We look at the density and volume per atom of 15 crystals that contain indium. The numbers are calculated, not measured. The method is GFN1-xTB, and the program is tblite 0.8.0. The mean atomic mass follows from the formula, not from the calculations.

| crystal | density (g/cm³) | volume per atom (Å³) | mean atomic mass (u) |
|---|---|---|---|
| Al3Ga2InAs5P (Cm) | 4.49 | 22.82 | 62 |
| In4As3P (Cm) | 5.37 | 27.63 | 89 |
| Al2GaInP4 (P-42m) | 3.32 | 22.68 | 45 |
| Ga2In2As3P (P3m1) | 5.24 | 24.76 | 78 |
| GaInAs2 (Cm) | 5.57 | 24.90 | 84 |
| AlGa2InSbAs3 (Pmm2) | 5.29 | 24.62 | 78 |
| Ga5In3As8 (Pm) | 5.49 | 24.43 | 81 |
| Ga3InSbP3 (Pmm2) | 4.60 | 24.31 | 67 |
| Al5InAs3P3 (P1) | 3.54 | 22.16 | 47 |
| GaIn6As6P (R3m) | 5.44 | 27.04 | 89 |
| In4As3P (Pc) | 5.37 | 27.66 | 89 |
| Ga3InO6 (Cm) | 5.88 | 11.85 | 42 |
| In5SbAs3P (P1) | 5.47 | 28.86 | 95 |
| Ga2InAs2P (Imm2) | 5.02 | 24.00 | 73 |
| In8As5P3 (Pm) | 5.24 | 27.45 | 87 |

The mean atomic mass and the volume per atom tend to go together. A higher mean atomic mass mostly comes with a larger volume per atom. An exception appears with Ga5In3As8 and Ga2In2As3P. Of the two, Ga5In3As8 has the higher mean atomic mass: 81 u versus 78 u. Its volume per atom, however, is smaller: 24.43 Å³ versus 24.76 Å³. In5SbAs3P has the largest volume per atom here, 28.86 Å³. Ga3InO6 has the smallest, 11.85 Å³. The 12 crystals that contain arsenic have a mean volume per atom of 25.53 Å³. The others have a mean of 19.61 Å³.